# The ionisation energy, band gap, mean nearest-neighbour distance and electron affinity of films that contain sulfur from calculation

For 8 films that contain sulfur I computed the ionisation energy, band gap, mean nearest-neighbour distance and electron affinity with PBEsol. The calculations were carried out in VASP 6.6.1, and the table summarizes the results.

```
crystal           crystal structure                   film  ionisation energy (eV)  band gap (eV)  mean nearest-neighbour distance (Å)  electron affinity (eV)
Si2SO3(0001)                      –  7 Å, S at the surface                   7.140          2.864                               1.6725                   4.276
MgZn2S3(100)                  I-4m2                  7.7 Å                   6.220          2.667                               2.2965                   3.552
Cd5Se2S3(010)                    Cm                  8.4 Å                   5.871          1.530                               2.5011                   4.342
CdS(110)                zinc blende                  6.2 Å                   5.870          1.753                               2.4737                   4.117
MgCd4Se4S(100)                 Imm2                  6.4 Å                   5.589          1.497                               2.5435                   4.091
Mg3HgTe3S(11-20)               P3m1                  8.9 Å                   5.488          1.696                               2.6177                   3.792
NaGdSeS(11-20)                  R3m                  4.1 Å                   5.328          1.883                               2.6421                   3.445
Pb2SeS(100)                  P4/nmm                  6.4 Å                   4.518          0.528                               2.6930                   3.990
```

As a rule, though not without exception, a crystal with a higher ionisation energy has a smaller mean nearest-neighbour distance here. This does not hold for Cd5Se2S3(010) and CdS(110). Although Cd5Se2S3(010) has the higher ionisation energy (5.871 eV against 5.870 eV), its mean nearest-neighbour distance (2.5011 Å) is larger than that of CdS(110) (2.4737 Å). In this set, the mean nearest-neighbour distance is largest for Pb2SeS(100) and smallest for Si2SO3(0001), at 2.6930 Å and 1.6725 Å respectively.